Results for sheets that contain bismuth: layer spacing, energy above the bulk and mean nearest-neighbour distance

Using VASP at the PBE+D4 level, we obtain the layer spacing, energy above the bulk and mean nearest-neighbour distance of 6 sheets that contain bismuth, listed in the table.

| crystal | form | layer spacing (Å) | energy above the bulk (J/m²) | mean nearest-neighbour distance (Å) |
|---|---|---|---|---|
| BiTeI | 2 layers | 6.8731 | 0.32 | 3.114 |
| Bi2Te3 | 3 layers | 10.1469 | 0.44 | 3.099 |
| Bi2Te2Se | 3 layers | 9.9448 | 0.42 | 3.054 |
| Bi2Se3 | 3 layers | 9.5094 | 0.39 | 2.902 |
| BiClO | 2 layers | 7.4503 | 0.40 | 2.569 |
| AlBiS3 | 2 layers | 9.4070 | 0.38 | 2.420 |

In most cases a larger layer spacing comes with a higher energy above the bulk. Bi2Se3 departs from this tendency. Its layer spacing is larger than that of BiClO (9.5094 Å against 7.4503 Å), but its energy above the bulk is lower (0.39 J/m² against 0.40 J/m²). Among the crystals, Bi2Te3 reaches the highest energy above the bulk with 0.44 J/m², while BiTeI shows the lowest energy above the bulk with 0.32 J/m².